Results for crystals that contain arsenic: band gap and effective hole mass

Using CP2K with PBE, I calculated the band gap and effective hole mass of 11 crystals that contain arsenic, and these are the values. The calculations start from structures previously relaxed with PBEsol.

```
crystal        structure  band gap (eV)  hole mass (mₑ)
Al2GaIn2As5           Pm            0.4            0.09
BAs          zinc blende            1.2            0.23
Ba3B2As4      P2_12_12_1            1.3            1.34
Ru3OsAs8            C2/m            0.5            0.31
B3Sb2As             Imm2            0.7            0.22
Al4InSb2As3          R3m            0.5            0.20
Ca4SbAsO            I4mm            1.2            0.30
Al2Ga3Sb4As         Imm2            0.3            0.08
Al2InAsP2           P3m1            0.8            0.23
Al4SbAs2P           Amm2            0.7            0.25
Al4GaInAs6          P3m1            0.7            0.23
```

The largest effective hole mass I found is that of Ba3B2As4 (1.34 mₑ). The smallest effective hole mass is that of Al2Ga3Sb4As (0.08 mₑ). The band gap and the effective hole mass tend to go together: a larger band gap mostly comes with a larger effective hole mass. One exception is BAs: its band gap is larger than that of Ru3OsAs8 (1.2 eV against 0.5 eV), yet its effective hole mass is smaller (0.23 mₑ against 0.31 mₑ). Taking the 3 crystals that contain boron separately, I get a mean effective hole mass of 0.60 mₑ. The other crystals average 0.21 mₑ.